The table lists the Young's modulus, transverse speed of sound and maximum zone-centre phonon frequency without LO shift of 13 crystals that contain cobalt, calculated with PET-OMat-S in UPET 0.3.1.

```
crystal	structure	Young's modulus (GPa)	transverse speed of sound (km/s)	max. phonon at Γ, no LO shift (cm⁻¹)
TaCo2O4	Imma	147.7	2.739	609.2
FeCo2NiB2	Cm	286.7	3.692	516.5
ScCo3P2	P6/mmm	225.9	3.731	416.2
Al2CoNi	Cmmm	174.1	3.309	371.2
Ti2Co3PtSi2	Pm	110.2	2.192	353.4
Co5Mo3	R32	169.8	2.530	308.7
CoNi5	C2/m	252.3	3.291	296.1
NbAlCoNi	Pmmm	146.8	2.706	293.7
Nb2CoNi	Pmmm	110.1	2.110	264.1
MnCoSb6	C2/m	108.9	2.521	259.4
FeCo6Pt	P4/mmm	215.8	2.834	249.1
MnCoPdPt	Pmmm	214.3	2.631	227.0
FeCoPdRh	Pmmm	205.1	2.825	226.8
```

The highest transverse speed of sound in the table belongs to ScCo3P2 (3.731 km/s), the lowest transverse speed of sound to Nb2CoNi (2.110 km/s). Crystals with a higher Young's modulus tend to have a higher transverse speed of sound as well.

Compared with NbAlCoNi, Co5Mo3 has a higher Young's modulus (169.8 GPa versus 146.8 GPa) and yet a lower transverse speed of sound (2.530 km/s versus 2.706 km/s). FeCo6Pt and Al2CoNi likewise deviate from the trend. With 215.8 GPa, the Young's modulus of FeCo6Pt is higher than the 174.1 GPa of Al2CoNi, but the transverse speed of sound of FeCo6Pt is lower: 2.834 km/s against 3.309 km/s.